We calculated the volume per atom and formation energy of 11 crystals of space group P3m1 that contain nitrogen with PET-OMAD-S, using UPET 0.3.1, and collected the results in the table below. Values of the mean atomic mass were taken from the formula of each crystal rather than from the calculations.

| crystal | volume per atom (Å³) | formation energy (eV/atom) | mean atomic mass (u) |
|---|---|---|---|
| InBN2 | 10.5 | 0.0496 | 38.41 |
| GaBSbN | 14.9 | 0.0302 | 54.08 |
| GaIn2N3 | 14.1 | -0.1454 | 56.90 |
| Al2InP2N | 18.6 | -0.4269 | 40.79 |
| ZrPbSbN | 23.3 | -0.5517 | 108.55 |
| GaBN2 | 8.6 | -0.5802 | 27.14 |
| ZrZnN2 | 12.0 | -1.0574 | 46.15 |
| AlBN2 | 8.2 | -1.0582 | 16.45 |
| TaV5CN5 | 8.9 | -1.0823 | 43.14 |
| HfV5CN5 | 9.0 | -1.1692 | 42.94 |
| HfTaNbN3 | 10.7 | -1.4046 | 82.39 |

Among these crystals, the volume per atom was largest for ZrPbSbN, with 23.3 Å³, and smallest for AlBN2, with 8.2 Å³. In general, a larger volume per atom went together with a higher mean atomic mass, although not in every case. The tendency did not hold for Al2InP2N compared with HfTaNbN3: with a larger volume per atom (18.6 Å³ against 10.7 Å³), Al2InP2N had a lower mean atomic mass, 40.79 u against 82.39 u.